# Maximum atomic spin moment and formation energy of crystals of space group C2/m that contain oxygen

For 7 crystals of space group C2/m that contain oxygen, I computed the maximum atomic spin moment and formation energy with VASP at the PBE+U level, and the results are collected in the following table.

```
crystal    max. spin moment of an atom (μB)  formation energy (eV/atom)
CsKCr4O9                               2.87                      -1.995
RbK7Co2O6                              2.56                      -1.368
LiNi2BiO4                              1.76                      -1.385
Cr7BiO12                               3.06                      -2.106
KNaMn4O9                               3.30                      -1.787
Cr5Tl7O12                              3.01                      -1.588
NaNi5O6                                1.74                      -1.244
```

Crystals with a higher formation energy mostly have a smaller maximum atomic spin moment. Compared with LiNi2BiO4, RbK7Co2O6 has a higher formation energy, -1.368 eV/atom against -1.385 eV/atom. Its maximum atomic spin moment, however, is larger: 2.56 μB for RbK7Co2O6 and 1.76 μB for LiNi2BiO4. Although the formation energy is almost equal for RbK7Co2O6 (-1.368 eV/atom) and LiNi2BiO4 (-1.385 eV/atom), the maximum atomic spin moment is 2.56 μB for RbK7Co2O6 and 1.76 μB for LiNi2BiO4.